The table lists the surface energy and mean nearest-neighbour distance of 13 films with (11-20) faces, as calculated with CHGNet 0.3.0 in the chgnet package.

| crystal | crystal structure | film | surface energy (J/m²) | mean nearest-neighbour distance (Å) |
|---|---|---|---|---|
| AuPd(11-20) | R-3m | 5.7 Å | 0.825 | 2.7512 |
| MgCdTe2(11-20) | P3m1 | 4.6 Å | 0.147 | 2.7248 |
| Y2Sc2Si3(11-20) | P-6m2 | 7.1 Å | 0.784 | 2.6816 |
| CoPt(11-20) | R-3m | 8.0 Å | 1.308 | 2.5235 |
| CoPd(11-20) | R-3m | 4.0 Å | 1.395 | 2.5079 |
| CoRh(11-20) | R-3m | 5.3 Å | 1.771 | 2.4492 |
| FeCo3(11-20) | P-6m2 | 4.9 Å | 1.761 | 2.3846 |
| GaAlP2(11-20) | P3m1 | 5.8 Å | 0.492 | 2.3418 |
| AlIn3N4(11-20) | P3m1 | 6.9 Å | 0.709 | 2.0269 |
| Si3C(11-20) | P3m1 | 5.1 Å | 0.841 | 1.9777 |
| CoPdO2(11-20) | R-3m | 5.7 Å | 0.623 | 1.9095 |
| HfAl2PbO6(11-20) | P-3m1 | 5.2 Å | 0.498 | 1.9073 |
| BN(11-20) | wurtzite | 5.1 Å | 1.260 | 1.4846 |

Within this table, the mean nearest-neighbour distance and the surface energy appear to be unrelated. Although the mean nearest-neighbour distance of AuPd(11-20) (2.7512 Å) is close to that of MgCdTe2(11-20) (2.7248 Å), their surface energy differs clearly: 0.825 J/m² against 0.147 J/m². Among these crystals, the surface energy of CoRh(11-20) is the highest, at 1.771 J/m². That of MgCdTe2(11-20) is the lowest, at 0.147 J/m².